Below are calculated maximum atomic spin moments for 10 crystals that contain chromium. The calculations used LDA and ran in GPAW. The crystal structures were relaxed beforehand with a different method, rev-vdW-DF2. The mean atomic mass is bookkeeping. It follows from the formula of each crystal.

| crystal | structure | mean atomic mass (u) | max. spin moment of an atom (μB) |
|---|---|---|---|
| CrCuP2S6 | C2 | 36.98 | 2.62 |
| CrS2 | Pa-3 | 38.71 | 2.13 |
| CrFeBr3F3 | R3 | 50.57 | 3.72 |
| CrSBr | Pmmn | 54.65 | 2.71 |
| CrBr2 | P-1 | 70.60 | 3.36 |
| CrBr3 | R-3 | 72.93 | 2.75 |
| CrSiTe3 | R-3 | 92.58 | 2.82 |
| CrGeTe3 | R-3 | 101.49 | 2.81 |
| CrTe2 | P-3m1 | 102.40 | 2.45 |
| TaCrTe4 | P2/m | 123.89 | 2.43 |

At the top for maximum atomic spin moment stands CrFeBr3F3, with 3.72 μB. At the bottom stands CrS2, with 2.13 μB. Knowing the maximum atomic spin moment of a crystal in this table tells you little about its mean atomic mass. 4 crystals in the table contain bromine. Their mean maximum atomic spin moment is 3.13 μB. For the rest, it is 2.54 μB.